## Minimum direct gaps for a set of crystals that contain gallium

Calculations with vdW-DF-cx, performed in VASP 6.6.1, yield the minimum direct gaps of the 17 crystals that contain gallium listed below. The geometries on which these values rest were obtained by relaxation with PBEsol. The mean atomic mass given in the table is not a result of the calculations but follows directly from the chemical formula.

| crystal | structure | mean atomic mass (u) | minimum direct gap (eV) |
|---|---|---|---|
| GaCu2BTe4 | I-4 | 90 | 0.937 |
| GaAlSb2 | Cm | 85 | 0.391 |
| GaAlSb2 | P-4m2 | 85 | 0.525 |
| GaAlSb2 | P3m1 | 85 | 0.176 |
| GaIn3AsP3 | Amm2 | 73 | 0.416 |
| GaIn3P4 | Cm | 67 | 0.669 |
| Ga3Fe | P4_2/mnm | 66 | 0.640 |
| GaCu2BSe4 | I-4 | 65 | 0.966 |
| GaBiO3 | C2/m | 65 | 1.994 |
| GaAlAs2 | R3m | 62 | 0.842 |
| LuGaO3 | C2/m | 59 | 3.054 |
| GaCu2BS4 | I-4 | 42 | 1.877 |
| Sc3GaP4 | Cm | 41 | 1.443 |
| GaAlP2 | R3m | 40 | 1.843 |
| Ga2O3 | R-3c | 37 | 3.020 |
| ScGaO3 | P6_3/mmc | 33 | 3.096 |
| GaAlN2 | R3m | 31 | 2.712 |

With respect to the minimum direct gap, the extremes are ScGaO3 at 3.096 eV and GaAlSb2 (P3m1) at 0.176 eV. A higher mean atomic mass goes, as a rule, with a smaller minimum direct gap. An exception is GaCu2BTe4 compared with GaIn3AsP3. Although GaCu2BTe4 has the higher mean atomic mass, 90 u against 73 u, its minimum direct gap of 0.937 eV is larger than the 0.416 eV of GaIn3AsP3. The tendency is also violated by GaBiO3 relative to Sc3GaP4. With 65 u, the mean atomic mass of GaBiO3 is higher than the 41 u of Sc3GaP4, whereas the minimum direct gap of GaBiO3 is larger, at 1.994 eV against 1.443 eV. Although the mean atomic mass of Ga3Fe (66 u) is close to that of GaBiO3 (65 u), their minimum direct gap differs markedly: 0.640 eV against 1.994 eV. A mean minimum direct gap of 2.791 eV is found for the 4 crystals that contain oxygen, and one of 1.034 eV for the rest. For GaCu2BS4 1.877 eV, GaCu2BSe4 0.966 eV, GaCu2BTe4 0.937 eV, in which one element moves down its group, each step brings a decrease in minimum direct gap.